Using SevenNet-0 in SevenNet, we computed the elastic constant C11, mean nearest-neighbour distance and elastic constant C33 of 7 crystals that contain aluminium. The table summarizes what came out.

| crystal | C11 (GPa) | mean nearest-neighbour distance (Å) | C33 (GPa) |
|---|---|---|---|
| K2Al2SO3 (R-3m) | 137.20 | 2.21 | 99 |
| Y3AlN4 (R-3m) | 261.65 | 2.34 | 299 |
| LuMn2AlAs (I4mm) | 109.99 | 2.52 | 135 |
| NbAlCo2 (P4/mmm) | 270.46 | 2.58 | 331 |
| TaAl5CuMo (P4/mmm) | 150.72 | 2.72 | 239 |
| ZnAlPb (P4mm) | 46.48 | 2.73 | 59 |
| YScAl2As4 (I4/mmm) | 170.19 | 2.73 | 158 |

In most rows, a higher elastic constant C11 is paired with a higher elastic constant C33. Treat this as a tendency, not a rule. K2Al2SO3 and LuMn2AlAs go against this tendency. The elastic constant C11 of K2Al2SO3 (137.20 GPa) is higher than that of LuMn2AlAs (109.99 GPa), yet its elastic constant C33 (99 GPa) is lower than the elastic constant C33 of LuMn2AlAs (135 GPa). Of the crystals listed, NbAlCo2 has the highest elastic constant C11 (270.46 GPa) and ZnAlPb has the lowest elastic constant C11 (46.48 GPa).